Below you'll find density of states near the Fermi level and net spin moment per atom of 11 crystals that contain niobium, as calculated with PBE in FLEUR MaX-R8.1. The crystal structures had been relaxed with PBEsol before these calculations. The column for mean atomic mass doesn't depend on the calculations at all, only on the formula. Calculations like these do not show whether all of these crystals can actually be made, and some exist only on paper.

| crystal | DOS within 0.2 eV of the Fermi level (states/eV per atom) | net moment per atom (μB) | mean atomic mass (u) |
|---|---|---|---|
| DyNbS4 (I-4m2) | 2.18 | 0.8 | 63.94 |
| TiNbCo2 (P4/mmm) | 1.03 | 0.7 | 64.66 |
| NbCrSiC (R3m) | 0.91 | 0.1 | 46.25 |
| Nb2VC (P6_3/mmc) | 0.84 | 0.4 | 62.19 |
| YNbFe4 (F-43m) | 0.82 | 1.0 | 67.53 |
| NbMnC (I-4m2) | 0.65 | 0.7 | 53.29 |
| NbMnP2 (P-3m1) | 0.55 | 0.4 | 52.45 |
| NbVO4 (I-4m2) | 0.54 | 0.3 | 34.64 |
| NbCrCN (R3m) | 0.35 | 0.5 | 42.73 |
| Sr2NbRuO6 (I4/m) | 0.33 | 0.1 | 46.52 |
| Ba2NbVO6 (P4/mmm) | 0.29 | 0.2 | 51.45 |

Mean net spin moment per atom: 0.2 μB for the 3 crystals that contain oxygen, 0.6 μB for all the others. Crystals with a higher mean atomic mass mostly have a larger net spin moment per atom as well, though not in every case. Ba2NbVO6 goes against this: its mean atomic mass is higher than that of NbCrCN (51.45 u against 42.73 u), yet its net spin moment per atom is smaller, 0.2 μB against 0.5 μB.